**Calculated Young's modulus, maximum zone-centre phonon frequency without LO shift and minimum optical phonon frequency of crystals of space group P2_1/m**

The table lists the Young's modulus, maximum zone-centre phonon frequency without LO shift and minimum optical phonon frequency of 9 crystals of space group P2_1/m. All values were calculated with MACE-MPA-0+D3(BJ) in MACE 0.3.16.

| crystal | Young's modulus (GPa) | max. phonon at Γ, no LO shift (cm⁻¹) | min. optical phonon at Γ (cm⁻¹) |
|---|---|---|---|
| TiVO4 | 41.78 | 960 | 21 |
| AgSO3 | 44.60 | 1082 | -444 |
| BiSbTe2Se | 45.32 | 174 | 45 |
| CuSO3 | 57.02 | 920 | -399 |
| LaLuS3 | 65.30 | 336 | 55 |
| La2Si2O7 | 110.18 | 1000 | 56 |
| Ge2SnN4 | 129.67 | 798 | 75 |
| LuYO3 | 141.72 | 583 | 89 |
| Lu2Si2O7 | 177.41 | 1035 | 84 |

Among these crystals, the Young's modulus is highest for Lu2Si2O7 (177.41 GPa). It is lowest for TiVO4 (41.78 GPa). Crystals with a higher Young's modulus mostly have a higher minimum optical phonon frequency as well. AgSO3 and TiVO4 form an exception. AgSO3 has the higher Young's modulus of the two, with 44.60 GPa against 41.78 GPa. Its minimum optical phonon frequency, however, is lower, with -444 cm⁻¹ against 21 cm⁻¹. AgSO3 has a Young's modulus of 44.60 GPa, close to the 45.32 GPa of BiSbTe2Se. Its minimum optical phonon frequency of -444 cm⁻¹ is clearly apart from the 45 cm⁻¹ of BiSbTe2Se. A negative number in the phonon table does not describe a real vibration. It stands for an imaginary frequency. An imaginary frequency indicates that this form of the structure is not stable.